## Calculated density and mean nearest-neighbour distance of crystals that contain sulfur

I used VASP with AM05 to calculate the density and mean nearest-neighbour distance of 8 crystals that contain sulfur. The table collects the results. No calculation was needed for the mean atomic mass, since the formula fixes it.

```json
[
  {"crystal": "VCu3S4", "structure": "P-43m", "density (g/cm³)": 4.0, "mean atomic mass (u)": 46, "mean nearest-neighbour distance (Å)": 2.2285},
  {"crystal": "ZnS", "structure": "P6_3mc", "density (g/cm³)": 4.2, "mean atomic mass (u)": 49, "mean nearest-neighbour distance (Å)": 2.3264},
  {"crystal": "MgCdTeS", "structure": "Cm", "density (g/cm³)": 4.3, "mean atomic mass (u)": 74, "mean nearest-neighbour distance (Å)": 2.5677},
  {"crystal": "CuInS2", "structure": "I-42d", "density (g/cm³)": 4.8, "mean atomic mass (u)": 61, "mean nearest-neighbour distance (Å)": 2.3408},
  {"crystal": "Ge2SeS", "structure": "P4/mmm", "density (g/cm³)": 5.2, "mean atomic mass (u)": 64, "mean nearest-neighbour distance (Å)": 2.7301},
  {"crystal": "Sn4Se3S", "structure": "Pm-3m", "density (g/cm³)": 6.0, "mean atomic mass (u)": 93, "mean nearest-neighbour distance (Å)": 2.9550},
  {"crystal": "Cd2SeS", "structure": "R-3m", "density (g/cm³)": 6.6, "mean atomic mass (u)": 84, "mean nearest-neighbour distance (Å)": 2.7497},
  {"crystal": "SnPb4Se2S3", "structure": "I4/mmm", "density (g/cm³)": 7.5, "mean atomic mass (u)": 120, "mean nearest-neighbour distance (Å)": 2.9351}
]
```

In this table the largest mean nearest-neighbour distance belongs to Sn4Se3S, with 2.9550 Å, and the smallest mean nearest-neighbour distance to VCu3S4, with 2.2285 Å. As a rule, the mean nearest-neighbour distance and the mean atomic mass rise together in this table, though not in every case. I note Ge2SeS and MgCdTeS as one departure from the rule. The mean nearest-neighbour distance of Ge2SeS (2.7301 Å) is larger than that of MgCdTeS (2.5677 Å), and still its mean atomic mass, 64 u, is lower than 74 u.